**Calculated volume per atom and band gap for crystals of space group I4/mmm that contain oxygen**

Each row of the table is one of 9 crystals of space group I4/mmm that contain oxygen. The columns hold volume per atom and band gap. These were obtained from calculations with PBEsol in Quantum ESPRESSO 7.5.

```
crystal      volume per atom (Å³)  band gap (eV)
Ca2ZrO4                     14.20          3.022
GeO2                        21.39          2.915
BaTa2Bi2O9                  13.53          2.155
K4Br2O                      30.31          1.006
Ba3Mo2O7                    14.31          0.000
TlO                         20.18          0.000
Ag4I2O                      21.36          0.000
BaZrNbPbO6                  13.89          0.000
Sr3Ru2Br2O5                 16.72          0.000
```

The largest volume per atom in the table is that of K4Br2O, 30.31 Å³. The smallest is that of BaTa2Bi2O9, 13.53 Å³. No clear tendency links the band gap to the volume per atom in these data. The 3 crystals that contain barium have a mean volume per atom of 13.91 Å³. The other crystals have a mean volume per atom of 20.69 Å³.